Calculated minimum direct gap and ionisation energy for 17 films that contain silicon. Method: HSE06@PBE. Code: GPAW. Note on geometry. Relaxed earlier with PBE, a different method.

| crystal | crystal structure | film | minimum direct gap (eV) | ionisation energy (eV) |
|---|---|---|---|---|
| SiPbC2(11-20) | P6_3mc | 6.8 Å | 0.94 | 4.0 |
| SiGe3(10-10) | P6_3mc | 13.9 Å, H-capped | 1.22 | 4.7 |
| Si3Pb2C5(100) | C2 | 15.0 Å | 1.50 | 4.4 |
| Si2Ge(001) | C2/c | 9.7 Å, H-capped | 1.56 | 4.9 |
| ZnSiN2(11-20) | R3m | 9.2 Å | 2.46 | 6.4 |
| Si3SO5(100) | – | 13 Å, S at the surface | 2.53 | 4.9 |
| SiSe2(110) | I-42d | 8.5 Å | 2.83 | 6.8 |
| SiGe(100) | Pmma | 4.0 Å, H-capped | 2.85 | 5.4 |
| ZnSiO3(100) | C2/m | 11.8 Å | 3.08 | 7.7 |
| SnSiO4(110) | I4_1/amd | 11.6 Å | 3.39 | 9.3 |
| Si3N4(0001) | P6_3/m | 5.9 Å | 3.64 | 7.0 |
| SiGeN2O(010) | Cc | 11.4 Å | 3.76 | 7.5 |
| SiC(10-10) | wurtzite | 10.7 Å, H-capped | 4.02 | 5.5 |
| SiO2(001) | rutile | 12.1 Å | 4.41 | 8.2 |
| MgSiO3(11-20) | R-3 | 9.6 Å | 5.28 | 8.1 |
| SiGeO4(010) | P2_12_12 | 4.7 Å | 5.64 | 9.0 |
| HfSiO4(110) | I4_1/amd | 9.4 Å | 6.17 | 9.2 |

Largest value of minimum direct gap is for HfSiO4(110) (6.17 eV). Smallest is for SiPbC2(11-20) (0.94 eV). Ionisation energy and minimum direct gap tend to rise together here. There are exceptions. Not all pairs follow. For ZnSiO3(100), ionisation energy is 7.7 eV and minimum direct gap is 3.08 eV. For SiC(10-10), ionisation energy is 5.5 eV and minimum direct gap is 4.02 eV. So the higher ionisation energy comes with the smaller minimum direct gap here. Split the table. The 8 crystals that contain oxygen have a mean minimum direct gap of 4.28 eV. The remaining ones have 2.34 eV.